Computed band gaps for crystals with the zinc-blende structure

We calculated the band gaps of 8 crystals with the zinc-blende structure with LDA (VWN), using FLEUR, and collected the results in the table. The structures themselves were relaxed with PBEsol, not with the method used for the values. The mean atomic mass is not a calculated result. It follows directly from the formula.

| crystal | mean atomic mass (u) | band gap (eV) |
|---|---|---|
| PtGe | 134 | 0.000 |
| InBi | 162 | 0.000 |
| GePb | 140 | 0.000 |
| TiC | 30 | 0.335 |
| BAs | 43 | 1.135 |
| GaN | 42 | 1.777 |
| ZnS | 49 | 1.984 |
| MgO | 20 | 3.525 |

Where the band gap is larger, the mean atomic mass is usually lower. TiC and ZnS break the rule: ZnS has a larger band gap (1.984 eV against 0.335 eV) and still a higher mean atomic mass (49 u against 30 u).